Comparing lattice parameter c and density across crystals of space group Pmc2_1 that contain silicon

Below are 12 crystals of space group Pmc2_1 that contain silicon. Their lattice parameter c and density come from calculations with r2SCAN in GPAW. The mean atomic mass is fixed by the formula. The calculations do not change it.

| crystal | c (Å) | mean atomic mass (u) | density (g/cm³) |
|---|---|---|---|
| Pt2SiGe | 5.7151 | 122.7 | 12.9 |
| TaWSi2 | 5.9966 | 105.2 | 11.9 |
| ZrIr2MoSi2 | 6.4423 | 104.6 | 11.5 |
| PdPtSi2 | 5.6143 | 89.4 | 9.9 |
| YTaSi2 | 7.0077 | 81.5 | 7.6 |
| Pd2SiGe | 5.6564 | 78.4 | 8.4 |
| TiWSi2 | 6.0684 | 72.0 | 8.3 |
| WSiC2 | 4.5028 | 59.0 | 8.8 |
| HfSiC2 | 4.9457 | 57.6 | 7.5 |
| Ni2SiGe | 5.2368 | 54.5 | 7.2 |
| CoNiSi2 | 5.1842 | 43.4 | 6.1 |
| TiSiC2 | 4.8293 | 25.0 | 3.6 |

The mean atomic mass and the lattice parameter c tend to rise together. A crystal with a higher mean atomic mass usually has a larger lattice parameter c too. Pt2SiGe and YTaSi2 go against this trend. The mean atomic mass of Pt2SiGe is higher (122.7 u against 81.5 u). But its lattice parameter c is smaller (5.7151 Å against 7.0077 Å). The same happens with PdPtSi2 and TiWSi2. PdPtSi2 has a higher mean atomic mass than TiWSi2, 89.4 u compared with 72.0 u. Its lattice parameter c is smaller, though: 5.6143 Å compared with 6.0684 Å. The 3 crystals that contain carbon have a mean lattice parameter c of 4.7593 Å. For the rest, the mean is 5.8802 Å.